Please find below the outward shift of the neighbours, maximum atomic spin moment and maximum gap near the Fermi level of 7 indium vacancies, which I calculated with PBE in GPAW.

| crystal | crystal structure | defect | mean outward shift of neighbours (Å) | max. spin moment of an atom (μB) | max. gap near the Fermi level (eV) |
|---|---|---|---|---|---|
| In2CdSe4 | P-42m | In vacancy, cell of 27 atoms | −0.703 | 0.08 | 0.94 |
| LiInSe2 | Pna2_1 | In vacancy, cell of 31 atoms | −0.451 | 0.18 | 1.30 |
| Ba4In2Te2S5 | P4/mbm | In vacancy, cell of 25 atoms | −0.224 | 0.28 | 1.38 |
| GaInSe2 | – | In vacancy, sheet, cell of 31 atoms | 0.012 | 0.14 | 0.98 |
| GaInTe2 | – | In vacancy (site 2 of 2), sheet, cell of 35 atoms | 0.121 | 0.12 | 1.01 |
| Al3InP4 | Amm2 | In vacancy, cell of 31 atoms | 0.196 | 0.13 | 0.79 |
| AlInCdO4 | R3m | In vacancy, cell of 27 atoms | 0.212 | 0.27 | 1.17 |

The outward shift of the neighbours ranges from −0.703 Å for the In vacancy in In2CdSe4 to 0.212 Å for the In vacancy in AlInCdO4. I see no clear relation between the maximum atomic spin moment and the outward shift of the neighbours in this table. Averaged over the 3 crystals that contain selenium, the outward shift of the neighbours is −0.381 Å. For the remaining crystals it is 0.076 Å.